The following table covers 6 crystals of space group R3m and gives their minimum optical phonon frequency, elastic constant C11, basal-plane thermal expansion coefficient at 300 K and Young's modulus as calculated with PBEsol in VASP 6.6.1.

| crystal | min. optical phonon at Γ (cm⁻¹) | C11 (GPa) | basal-plane thermal expansion coefficient at 300 K (×10⁻⁶/K) | Young's modulus (GPa) |
|---|---|---|---|---|
| SnTe | 30.21 | 86.69 | 18.4 | 75.7 |
| In2PN | 60.04 | 130.33 | 6.0 | 83.5 |
| Si3Sn | 73.35 | 135.88 | 3.8 | 111.5 |
| Ga4AsP3 | 59.33 | 157.44 | 5.5 | 125.9 |
| Si3Ge | 90.57 | 175.05 | 3.5 | 145.9 |
| AlBAsN | 151.20 | 338.03 | 4.3 | 252.8 |

In general, where the Young's modulus is higher, the minimum optical phonon frequency is higher too. The trend fails for Ga4AsP3 against In2PN: Ga4AsP3 leads in Young's modulus (125.9 GPa against 83.5 GPa), but its minimum optical phonon frequency is lower (59.33 cm⁻¹ against 60.04 cm⁻¹).